## Results for sheets that contain tellurium: band gap, effective hole mass and effective electron mass

We calculate the band gap, effective hole mass and effective electron mass of 6 sheets that contain tellurium with HSE06+D3, using VASP 6.6.1, and collect the results in the table below.

| crystal | form | band gap (eV) | hole mass (mₑ) | electron mass (mₑ) |
|---|---|---|---|---|
| YSiTe3 | 2 layers | 1.59 | 0.25 | 0.33 |
| In2TeSe | 2 layers | 1.55 | 1.77 | 0.16 |
| SiBiTe3 | 3 layers | 1.51 | 0.73 | 0.12 |
| InSiTe3 | 2 layers | 1.28 | 0.31 | 0.29 |
| As2Te2S | 2 layers | 1.22 | 0.27 | 0.09 |
| Bi2Te3 | 2 layers | 0.99 | 0.56 | 0.09 |

Crystals with a larger effective electron mass mostly have a larger band gap as well. A comparison of InSiTe3 and In2TeSe runs against this tendency. InSiTe3 has the larger effective electron mass of the two (0.29 mₑ against 0.16 mₑ), while its band gap (1.28 eV) is smaller than that of In2TeSe (1.55 eV). Averaging over the 3 crystals that contain silicon, we obtain a band gap of 1.46 eV. The remaining crystals average 1.25 eV.